Here we look at 9 crystals of space group P-4m2. Their lattice parameter a and density were calculated with revTPSS, using VASP 6.6.1, and are collected in the table. The mean atomic mass in the table is simply derived from the formula of each crystal.

| crystal | mean atomic mass (u) | a (Å) | density (g/cm³) |
|---|---|---|---|
| NbAlO4 | 30.6 | 3.39 | 5.156 |
| HfTiO4 | 48.4 | 3.49 | 7.720 |
| ZrTiO4 | 33.8 | 3.51 | 5.302 |
| InBP2 | 46.9 | 3.56 | 4.385 |
| AlBSb2 | 70.3 | 4.00 | 4.966 |
| Si3Sn | 50.7 | 4.03 | 3.597 |
| Ga2SbAs | 84.0 | 4.18 | 5.418 |
| CdSnAs2 | 95.2 | 4.28 | 5.563 |
| InAuP2 | 93.4 | 4.51 | 7.103 |

On the whole, a larger lattice parameter a goes with a higher mean atomic mass in this table. Check ZrTiO4 and HfTiO4 for yourself. ZrTiO4 has the larger lattice parameter a (3.51 Å, against 3.49 Å for HfTiO4), yet its mean atomic mass (33.8 u) is lower than that of HfTiO4 (48.4 u). Of the crystals in the table, InAuP2 has the largest lattice parameter a, 4.51 Å, and NbAlO4 the smallest, 3.39 Å.